Below are the change in volume per atom and distance to the site's neighbours for 14 point defects in crystals that contain arsenic. All values are my own calculations, done with PBEsol in VASP.

```
crystal       crystal structure                                           defect  change in volume (%)  mean distance to neighbours (Å)
Al4Ga3As5P2                  Cm                                         12.5% Sn                  1.90                            2.638
Zn2Ni2SbAs                 P4mm                       Ga-doped, cell of 24 atoms                 -0.36                            2.658
Al3Sb2As                   P3m1                       Ge-doped, cell of 24 atoms                  0.32                            2.638
FeAsS                    P2_1/c                                           25% Sn                  4.59                            2.502
Ga2In2As3P                  R3m                                         8.33% Ge                  0.03                            2.534
Ga4As3P                     R3m                                         8.33% Te                  2.78                            2.670
MoAs2                      C2/m                                         8.33% Ta                  0.60                            2.803
Al2In3Sb3As2                R3m                       Zn-doped, cell of 30 atoms                 -1.00                            2.592
Nb2AsP                     Imm2                                         11.1% Se                  0.01                            2.596
MgCuAs                   P4/nmm                       Se-doped, cell of 24 atoms                  1.14                            2.773
CaMgAsI                    Pmm2                       Ge-doped, cell of 32 atoms                  0.01                            2.710
Ga3In3As5P                 Pmm2                       Cd-doped, cell of 24 atoms                 -0.68                            2.564
In4SbAs3                  P-42m  8.33% Se, +3% biaxial strain in the (001) plane                  0.60                            2.787
Ga4In3As5P2                 R3m                                         6.67% Te                  1.94                            2.761
```

The distance to the site's neighbours ranges from 2.502 Å for FeAsS with 25% Sn to 2.803 Å for MoAs2 with 8.33% Ta. There is no clear tendency linking distance to the site's neighbours and change in volume per atom among these entries.